# Table of maximum shift of a host atom, outward shift of the neighbours and defect formation energy for barium vacancies

This table contains 10 barium vacancies. Their maximum shift of a host atom, outward shift of the neighbours and defect formation energy were not taken from experiment but calculated with r2SCAN in the unnamed plane-wave code.

| crystal | crystal structure | defect | max. shift of a host atom (Å) | mean outward shift of neighbours (Å) | defect formation energy (eV) |
|---|---|---|---|---|---|
| BaAl2B2O7 | R32 | Ba vacancy, cell of 47 atoms | 0.1 | 0.13 | 11.2 |
| BaZrS3 | Pnma | Ba vacancy, cell of 39 atoms | 0.1 | 0.06 | 7.8 |
| Ba2YInTe5 | Cmc2_1 | Ba vacancy (site 2 of 2), cell of 35 atoms | 0.1 | 0.04 | 6.3 |
| BaS2 | C2/c | Ba vacancy, cell of 23 atoms | 0.1 | 0.04 | 2.1 |
| K2BaSi4 | Ima2 | Ba vacancy (16-fold site), cell of 27 atoms | 1.0 | 0.00 | 3.2 |
| Ba3Zn2Au2P4 | P-3m1 | Ba vacancy (next to 6 Au and 6 P), cell of 32 atoms | 0.1 | 0.00 | 3.5 |
| BaCaAu2Sb2 | P-3m1 | Ba vacancy, cell of 23 atoms | 0.1 | −0.01 | 3.8 |
| BaAgBi | P6_3/mmc | Ba vacancy, cell of 23 atoms | 0.1 | −0.03 | 4.1 |
| BaAl2 | cubic Laves | Ba vacancy, cell of 23 atoms | 0.2 | −0.04 | 1.4 |
| Ba2Sr7 | P-3m1 | Ba vacancy, cell of 35 atoms | 0.2 | −0.20 | 0.9 |

- The largest outward shift of the neighbours in the table is found for the Ba vacancy in BaAl2B2O7 (0.13 Å), the smallest for the Ba vacancy in Ba2Sr7 (−0.20 Å).
- Crystals with a larger outward shift of the neighbours tend to have a higher defect formation energy as well.
- One deviation is found for the Ba vacancy in BaS2 and the Ba vacancy in BaAgBi. The outward shift of the neighbours is 0.04 Å for the Ba vacancy in BaS2 and −0.03 Å for the Ba vacancy in BaAgBi, while the defect formation energy is 2.1 eV and 4.1 eV, so the defect formation energy of the Ba vacancy in BaS2 is lower despite its larger outward shift of the neighbours.

All defects are treated as neutral. Their energies refer to atoms exchanged with the pure elements.